**Computed Young's modulus, Poisson's ratio and Debye temperature of crystals of two elements**

For 13 crystals of two elements, we calculated Young's modulus, Poisson's ratio and Debye temperature with PW91 as implemented in VASP 6.6.1, and the results are collected below.

| crystal | Young's modulus (GPa) | Poisson's ratio | elastic Debye temperature (K) |
|---|---|---|---|
| SiGe (zinc blende) | 131.92 | 0.20 | 445.9 |
| SiC (NiAs type) | 382.50 | 0.24 | 1016.6 |
| AlN (wurtzite) | 303.95 | 0.24 | 928.7 |
| AlN (zinc blende) | 302.26 | 0.24 | 926.2 |
| AlN (P6_3/mmc) | 307.68 | 0.25 | 921.4 |
| AlCo (CsCl type) | 270.03 | 0.25 | 611.6 |
| AlAs (wurtzite) | 97.92 | 0.26 | 379.7 |
| Bi5Sb3 (R3m) | 42.40 | 0.28 | 142.7 |
| HfRu (CsCl type) | 247.23 | 0.29 | 342.2 |
| Ni3Ge (Cu3Au type) | 216.26 | 0.31 | 447.4 |
| InN (wurtzite) | 138.01 | 0.31 | 371.1 |
| NbN (rock salt) | 326.78 | 0.32 | 585.0 |
| YCd3 (Fm-3m) | 57.86 | 0.34 | 197.4 |

The Young's modulus and the Debye temperature tend to go up together: where the Young's modulus is higher, the Debye temperature is mostly higher as well. Look at HfRu and SiGe to see that the rule is not strict: HfRu has a higher Young's modulus (247.23 GPa against 131.92 GPa), but a lower Debye temperature (342.2 K against 445.9 K). AlN (zinc blende) and NbN form one more exception. Although NbN has the higher Young's modulus (326.78 GPa, compared with 302.26 GPa for AlN (zinc blende)), the Debye temperature of NbN is lower, at 585.0 K against 926.2 K.